Computed values for crystals of three elements: densities of states near the Fermi level

For 11 crystals of three elements we have calculated the densities of states near the Fermi level with PBEsol, using Quantum ESPRESSO, and the results are collected in the following table. Before these calculations were made, the structures were relaxed with LDA, a different method. The mean atomic mass in the table is not a result of the calculations. It follows directly from the formula.

| crystal | structure | DOS within 0.2 eV of the Fermi level (states/eV per atom) | mean atomic mass (u) |
|---|---|---|---|
| Hf3MoN2 | Imm2 | 0.513 | 109.91 |
| Hf5CN4 | R-3m | 0.272 | 96.05 |
| InCuPd | P3m1 | 0.354 | 94.93 |
| NbWB2 | Amm2 | 0.364 | 74.59 |
| SiGe2Sn | R3m | 0.062 | 73.01 |
| Co2NiGe2 | P3m1 | 0.830 | 64.36 |
| Zr5CN4 | R-3m | 0.302 | 52.42 |
| ReWO6 | P4/mmm | 0.165 | 58.26 |
| Zr3MoN2 | Imm2 | 0.546 | 66.27 |
| Ti3MoN2 | Imm2 | 0.651 | 44.59 |
| AgAuSn2 | P-3m1 | 0.345 | 135.56 |

One looks in vain here for a clear link between the mean atomic mass and the density of states near the Fermi level.